### Maximum zone-centre phonon frequency without LO shift, lattice thermal conductivity at 300 K and minimum direct gap across crystals that contain arsenic

I ran r2SCAN calculations in the unnamed code for 10 crystals that contain arsenic, and the table collects their maximum zone-centre phonon frequency without LO shift, lattice thermal conductivity at 300 K and minimum direct gap.

| crystal | max. phonon at Γ, no LO shift (cm⁻¹) | lattice thermal conductivity at 300 K (W/(m K)) | minimum direct gap (eV) |
|---|---|---|---|
| Al2Ga4As3P3 (P3m1) | 444 | 41 | 1.442 |
| AlGa2Sb2As (Imm2) | 329 | 28 | 1.010 |
| Ga5Sb2As3 (Imm2) | 260 | 20 | 0.285 |
| GaAl3As4 (R3m) | 386 | 47 | 1.698 |
| AlGa4As2P3 (R3m) | 448 | 32 | 1.607 |
| AlGa4As5 (R3m) | 376 | 34 | 1.128 |
| AlInBAs3 (Cm) | 596 | 22 | 0.810 |
| In4SbAsP2 (I-42m) | 303 | 17 | 0.326 |
| Al3Sb2As (Imm2) | 345 | 44 | 1.454 |
| Ga4SbAs3 (Amm2) | 259 | 25 | 0.152 |

The highest lattice thermal conductivity at 300 K in the table belongs to GaAl3As4 (47 W/(m K)), the lowest to In4SbAsP2 (17 W/(m K)). Crystals with a larger minimum direct gap mostly have a higher lattice thermal conductivity at 300 K as well, though not in every case.

One exception is AlGa4As2P3: its minimum direct gap is larger than that of Al2Ga4As3P3 (1.607 eV against 1.442 eV), yet its lattice thermal conductivity at 300 K is lower (32 W/(m K) against 41 W/(m K)). For the crystals that contain aluminium, 7 in all, the lattice thermal conductivity at 300 K averages 35 W/(m K). For the remaining ones it averages 21 W/(m K).